## Sheets that contain vanadium: density of states near the Fermi level and work function

This covers 6 sheets that contain vanadium. The density of states near the Fermi level and work function in the table were all obtained from LDA calculations in GPAW 26.7.0. The crystal structures were relaxed beforehand with a different method, r2SCAN+D3(BJ).

```
crystal            form  DOS within 0.2 eV of the Fermi level (states/eV per atom)  work function (eV)
VWMoS6         2 layers                                                      0.403                 6.1
VWS4           2 layers                                                      0.498                 6.2
VSnSe4         2 layers                                                      0.618                 5.7
V2Se           3 layers                                                      0.836                 4.3
ZrHfV2Se8      2 layers                                                      0.589                 5.7
VSe2       single layer                                                      0.867                 5.3
```

The largest work function here belongs to VWS4, at 6.2 eV. The smallest work function belongs to V2Se, at 4.3 eV. There is a general tendency for the work function to be smaller where the density of states near the Fermi level is higher, with some exceptions. It doesn't hold for VWS4 and VWMoS6. With 0.498 states/eV per atom against 0.403 states/eV per atom, VWS4 has the higher density of states near the Fermi level of the two, yet its work function (6.2 eV) is larger than that of VWMoS6 (6.1 eV).